## Minimum direct gap and formation energy of crystals of space group P2_1/c

The minimum direct gap and formation energy shown below were computed for 6 crystals of space group P2_1/c using PBEsol in Quantum ESPRESSO. The mean atomic mass is not a result of the calculations but follows directly from the chemical formula.

```
crystal	minimum direct gap (eV)	formation energy (eV/atom)	mean atomic mass (u)
CsInS3	2.03	-0.759	68.78
LiLa2TaO6	3.99	-3.207	56.17
FeAsS	0.95	-0.594	54.28
La2YScO6	4.28	-3.583	50.77
WMoO6	0.34	-2.042	46.97
SrSc2ZrO6	3.05	-3.283	36.48
```

Of all entries, La2YScO6 shows the largest minimum direct gap and WMoO6 the smallest. A higher formation energy generally goes along with a smaller minimum direct gap in this set. Not every pair follows this pattern. Although CsInS3 has a higher formation energy than WMoO6, -0.759 eV/atom versus -2.042 eV/atom, its minimum direct gap of 2.03 eV is larger than that of WMoO6, which is 0.34 eV.